# Table of maximum shift of a host atom and maximum gap near the Fermi level for point defects in crystals that contain caesium

The values below are calculated, not measured. They give the maximum shift of a host atom and maximum gap near the Fermi level of 15 point defects in crystals that contain caesium, from PBEsol runs in GPAW.

| crystal | crystal structure | defect | max. shift of a host atom (Å) | max. gap near the Fermi level (eV) |
|---|---|---|---|---|
| CsCl | rock salt | H interstitial, cell of 33 atoms | 0.033 | 2.4 |
| CsRbH2 | R-3m | Rb-on-Cs antisite, cell of 28 atoms | 0.088 | 2.3 |
| CsRbTeSe4 | Cm | Te-on-Se antisite (site 1 of 2), cell of 28 atoms | 0.132 | 0.7 |
| CsTlICl | P4mm | I vacancy, cell of 31 atoms | 0.137 | 1.8 |
| Cs2PtF6 | Fm-3m | F vacancy, cell of 35 atoms | 0.159 | 1.2 |
| Cs2SiAsP | Ima2 | P-on-As antisite, cell of 30 atoms | 0.069 | 1.1 |
| CsKMnH6 | F-43m | Cs vacancy, cell of 35 atoms | 0.092 | 2.2 |
| Cs2AgBiF6 | Fm-3m | H interstitial, cell of 31 atoms | 2.208 | 1.3 |
| Cs2HF | R-3m | Cs vacancy, cell of 27 atoms | 0.332 | 3.3 |
| Cs2PtI6 | Fm-3m | Pt vacancy, cell of 35 atoms | 0.418 | 0.4 |
| Cs2NaCl3 | P-3m1 | Na vacancy, cell of 23 atoms | 0.231 | 4.7 |
| Cs2HfCl6 | Fm-3m | Hf vacancy, cell of 35 atoms | 1.176 | 2.4 |
| CsRb3H4 | Pm-3m | Rb interstitial, cell of 33 atoms | 0.707 | 2.3 |
| Cs3I2Br | Cmmm | Cs vacancy (next to 4 Br, 6 Cs and 4 I), cell of 23 atoms | 0.295 | 4.0 |
| CsGaTe2 | C2/c | Li interstitial, cell of 33 atoms | 0.482 | 1.3 |

Of all crystals here, the Na vacancy in Cs2NaCl3 has the largest maximum gap near the Fermi level. Its value is 4.7 eV. The smallest maximum gap near the Fermi level belongs to the Pt vacancy in Cs2PtI6, with 0.4 eV. No clear pattern connects the maximum shift of a host atom with the maximum gap near the Fermi level in this table.